Listed below are the minimum optical phonon frequency, shear modulus and transverse speed of sound of 11 crystals that contain lead, as calculated with PET-OMat-S in UPET.

| crystal | min. optical phonon at Γ (cm⁻¹) | shear modulus (GPa) | transverse speed of sound (km/s) |
|---|---|---|---|
| PbZrO3 (cubic perovskite) | −128 | 77.8 | 3.15 |
| ZnNi2Pb (Heusler) | 107 | 16.1 | 1.22 |
| Ge3Pb4C (Amm2) | 21 | 15.6 | 1.45 |
| Ta6GaPb (Pm-3) | 53 | 36.7 | 1.55 |
| Cu3Pb (Pmmn) | 48 | 17.7 | 1.31 |
| Pb2TeS (R-3m) | 20 | 20.8 | 1.65 |
| Zn2Pb3Se2S3 (Cm) | 33 | 11.6 | 1.40 |
| Pb2SeS (R-3m) | 31 | 24.3 | 1.78 |
| Ti2MnPbO6 (R3) | 97 | 43.0 | 2.63 |
| Mn2PbSb (P-6m2) | 94 | 29.9 | 1.89 |
| ZnPbTe2 (R-3m) | −34 | 10.1 | 1.16 |

A clear correlation between shear modulus and minimum optical phonon frequency is not found in the present data. The minimum optical phonon frequency is highest for ZnNi2Pb (107 cm⁻¹) and lowest for PbZrO3 (−128 cm⁻¹).

Imaginary frequencies are given as negative values in the table. Their presence shows that the structure is unstable in this form.